# Computed volume per atom, minimum optical phonon frequency and bulk modulus for crystals of three elements

The table below holds the volume per atom, minimum optical phonon frequency and bulk modulus of 20 crystals of three elements. All values were calculated with PET-MAD-S 1.6 in UPET 0.3.1.

| crystal | structure | volume per atom (Å³) | min. optical phonon at Γ (cm⁻¹) | bulk modulus (GPa) |
|---|---|---|---|---|
| TiMo3N4 | P2/m | 9.955 | -216 | 267 |
| Zn4SO7 | F-43m | 11.459 | -46 | 142 |
| BaSrIn6 | Fm-3m | 29.555 | -38 | 32 |
| Hg4Te3Se | P-4m2 | 34.070 | 19 | 40 |
| Mg3Zn5Te8 | Pm | 30.365 | 26 | 42 |
| ZnCd4Se5 | Imm2 | 27.500 | 36 | 50 |
| GeSn5C4 | R3m | 18.051 | 40 | 106 |
| La3AgIr8 | R3m | 18.676 | 44 | 169 |
| PtIrGe2 | Pmc2_1 | 16.055 | 49 | 143 |
| Zr2TiN | P6_3/mmc | 17.013 | 50 | 120 |
| TaVSe5 | Pm | 28.072 | 56 | 17 |
| MgZnSe2 | R-3m | 19.744 | 64 | 71 |
| Cu3Ag3Au2 | P4mm | 15.276 | 72 | 110 |
| VWN | P4/nmm | 10.987 | 77 | 273 |
| Si4SnC5 | P3m1 | 11.475 | 104 | 196 |
| TaRuP2 | Pmm2 | 14.585 | 106 | 201 |
| WSiGe | Cmcm | 14.200 | 147 | 190 |
| Ta5VN6 | P-6 | 11.126 | 157 | 271 |
| TiSi4C5 | I-4m2 | 10.880 | 170 | 201 |
| Ti4CN3 | C2/m | 9.726 | 205 | 255 |

At the extremes of volume per atom stand Hg4Te3Se with 34.070 Å³ and Ti4CN3 with 9.726 Å³. Where the volume per atom is larger, the bulk modulus is mostly lower. A counterexample is La3AgIr8, whose volume per atom of 18.676 Å³ is larger than the 15.276 Å³ of Cu3Ag3Au2, while its bulk modulus, 169 GPa, is higher than the 110 GPa found for Cu3Ag3Au2. Averaged over the 4 crystals that contain selenium, the volume per atom is 27.346 Å³, against 15.586 Å³ for the rest. Imaginary phonon frequencies are listed in the table as negative values. Where they occur, the structure is not stable in the given form.